**A table of formation energy, band gap and lattice parameter a for crystals of space group Fm-3m that contain antimony**

I ran PBEsol calculations in the unnamed plane-wave code for 8 crystals of space group Fm-3m that contain antimony, and the table below gives the formation energy, band gap and lattice parameter a that came out of them.

```
crystal,formation energy (eV/atom),band gap (eV),a (Å)
ScZn2SbO6,-1.39,0.00,7.8784
ScMn2SbO6,-1.50,0.70,7.8837
ScCd2SbO6,-1.63,0.00,7.9378
Pt7Sb,-0.10,0.00,7.9426
K2TaSbO6,-2.18,2.63,7.9512
ScHg2SbO6,-1.32,0.00,7.9865
Ba2LaSbO6,-2.67,4.17,8.6263
Ca6BiSbN2,-1.14,0.32,9.6467
```

The mean band gap is 0.17 eV for the 4 crystals that contain scandium and 1.78 eV for all the others. The band gap tends to move opposite to the formation energy, in the sense that crystals whose formation energy is higher mostly have a smaller band gap. Ca6BiSbN2 and ScCd2SbO6 go against the trend. With a formation energy of -1.14 eV/atom, Ca6BiSbN2 lies above ScCd2SbO6 at -1.63 eV/atom, while its band gap is larger, at 0.32 eV against 0.00 eV.